This report covers 11 crystals that contain copper. For each of them I calculated the Fermi velocity and density of states near the Fermi level with PBE+D4 in CP2K, and the table gives the values.

| crystal | structure | mean Fermi velocity (×10⁵ m/s) | DOS within 0.2 eV of the Fermi level (states/eV per atom) |
|---|---|---|---|
| CuSe | zinc blende | 5.24 | 0.811 |
| Cu2IN | C2 | 3.23 | 0.728 |
| InCuTe2 | C2/m | 6.08 | 0.635 |
| CuHgBr2 | P-4m2 | 2.46 | 0.608 |
| Cu2BrN | P-4m2 | 4.31 | 0.527 |
| Cu2NCl | C2 | 3.62 | 0.424 |
| CuS | P4_2/mmc | 6.28 | 0.385 |
| CuSe | P4_2/mmc | 7.39 | 0.346 |
| Li2CuAs | Heusler | 5.93 | 0.305 |
| ZnCu | R-3m | 11.52 | 0.275 |
| Al2CuAg | Pmm2 | 8.53 | 0.239 |

Of the crystals in the table, CuSe (zinc blende) has the highest density of states near the Fermi level (0.811 states/eV per atom) and Al2CuAg the lowest density of states near the Fermi level (0.239 states/eV per atom). I see a general tendency for a higher Fermi velocity to go with a lower density of states near the Fermi level. I note an exception in CuSe (zinc blende) compared with CuHgBr2: its Fermi velocity is higher (5.24 ×10⁵ m/s versus 2.46 ×10⁵ m/s), while its density of states near the Fermi level is higher (0.811 states/eV per atom versus 0.608 states/eV per atom).